# Table of mean nearest-neighbour distance and density of states near the Fermi level for films that contain tantalum

The following mean nearest-neighbour distance and density of states near the Fermi level of 11 films that contain tantalum were calculated with VASP at the r2SCAN level.

| crystal | crystal structure | film | mean nearest-neighbour distance (Å) | DOS within 0.2 eV of the Fermi level (states/eV per atom) |
|---|---|---|---|---|
| Ta2WMo2(010) | Fmmm | 4.6 Å | 2.6188 | 1.1 |
| TiTaAl3Co(010) | Amm2 | 5.5 Å | 2.5985 | 0.8 |
| TaMo2(100) | Fmmm | 6.3 Å | 2.5893 | 1.2 |
| HfTa2Si6(001) | C222 | 19.9 Å | 2.5827 | 0.4 |
| TaSiAs(100) | P4/nmm | 10.4 Å | 2.5749 | 0.4 |
| TaW6(10-10) | R-3 | 3.4 Å | 2.5288 | 1.1 |
| ZrTa2C3(001) | I4/mmm | 20.3 Å | 2.2070 | 0.3 |
| TiTaC2(110) | P4/mmm | 6.6 Å | 2.1468 | 0.3 |
| TiTaC(11-20) | P3m1 | 7.6 Å | 2.0792 | 0.7 |
| TaNbC2(11-20) | P-6m2 | 5.5 Å | 2.0779 | 0.2 |
| TaO2(110) | I4_1/amd | 7.1 Å | 1.9167 | 0.1 |

As a rule, though not strictly, mean nearest-neighbour distances and densities of states near the Fermi level rise together in this table. HfTa2Si6(001) and TaW6(10-10) go against this tendency: HfTa2Si6(001) has the larger mean nearest-neighbour distance (2.5827 Å against 2.5288 Å), yet its density of states near the Fermi level is lower (0.4 states/eV per atom against 1.1 states/eV per atom). Averaged over the 4 crystals that contain carbon, the density of states near the Fermi level is 0.4 states/eV per atom, compared with 0.7 states/eV per atom for the rest. Similar mean nearest-neighbour distances (2.5893 Å for TaMo2(100), 2.5749 Å for TaSiAs(100)) come here with clearly different densities of states near the Fermi level, 1.2 states/eV per atom and 0.4 states/eV per atom.